This data set lists the band gap and mean nearest-neighbour distance of 8 crystals that contain arsenic, all calculated with PBE in the unnamed code. Calculated with PBE, band gaps are usually somewhat smaller than their measured counterparts.

```
crystal	structure	band gap (eV)	mean nearest-neighbour distance (Å)
SrPd2As2	P4/mmm	0.000	2.736
Al2Ga3Sb2As3	R3m	0.000	2.526
Al3In3Sb2AsP3	P1	0.000	2.521
In4As3P	Cmm2	0.000	2.631
GaAs	wurtzite	0.177	2.485
Al2Ga2Sb3As	Fmm2	0.282	2.578
AlBAs2	Pmn2_1	0.508	2.179
Al2Ga3AsP4	R3m	1.333	2.393
```

A larger mean nearest-neighbour distance mostly goes together with a smaller band gap in this set, with some exceptions. One departure from this trend is Al2Ga2Sb3As: its mean nearest-neighbour distance of 2.578 Å is larger than that of Al3In3Sb2AsP3 (2.521 Å), yet its band gap, 0.282 eV, is larger than the 0.000 eV of Al3In3Sb2AsP3.